## Films with (11-20) faces: band gap and electron affinity

For 14 films with (11-20) faces, the band gap and electron affinity were calculated with WC, using SIESTA. The values are given in the table below. The structures used here were obtained beforehand by relaxation with PBEsol.

| crystal | crystal structure | film | band gap (eV) | electron affinity (eV) |
|---|---|---|---|---|
| ZnBe3Se2S2(11-20) | R3m | 7.2 Å | 2.51 | 3.557 |
| In2TeC(11-20) | R3m | 7.9 Å | 0.73 | 4.052 |
| GaAlAs2(11-20) | P3m1 | 10.0 Å | 1.32 | 3.884 |
| GaInN2(11-20) | P3m1 | 6.7 Å | 1.02 | 4.450 |
| Si3Sn(11-20) | R3m | 6.0 Å, H-capped | 1.40 | 3.348 |
| AlInO3(11-20) | R3m | 6.5 Å | 1.66 | 4.899 |
| Ga5SbAs4(11-20) | R3m | 6.1 Å | 0.17 | 4.718 |
| ScAlN2(11-20) | P3m1 | 6.7 Å | 2.44 | 1.794 |
| CdHgTeS(11-20) | P3m1 | 4.4 Å | 2.29 | 3.196 |
| ZrHgS3(11-20) | R-3c | 6.6 Å | 0.68 | 5.235 |
| GaIn2SbAs2(11-20) | P3m1 | 8.6 Å | 0.96 | 3.812 |
| La2SO2(11-20) | P-3m1 | 8.0 Å | 2.48 | 1.460 |
| LiNbO3(11-20) | R3c | 5.1 Å | 3.49 | 2.745 |
| AlAs(11-20) | wurtzite | 12.0 Å | 1.58 | 3.784 |

In this set, the band gap is largest for LiNbO3(11-20) and smallest for Ga5SbAs4(11-20), with values of 3.49 eV and 0.17 eV. Crystals with a larger electron affinity mostly have a smaller band gap. AlInO3(11-20) and GaIn2SbAs2(11-20) run against this tendency. Although AlInO3(11-20) has the larger electron affinity (4.899 eV, compared with 3.812 eV for GaIn2SbAs2(11-20)), its band gap of 1.66 eV is larger than the 0.96 eV of GaIn2SbAs2(11-20). Taken together, the 3 crystals that contain oxygen give a mean band gap of 2.54 eV, the remaining ones a mean of 1.37 eV.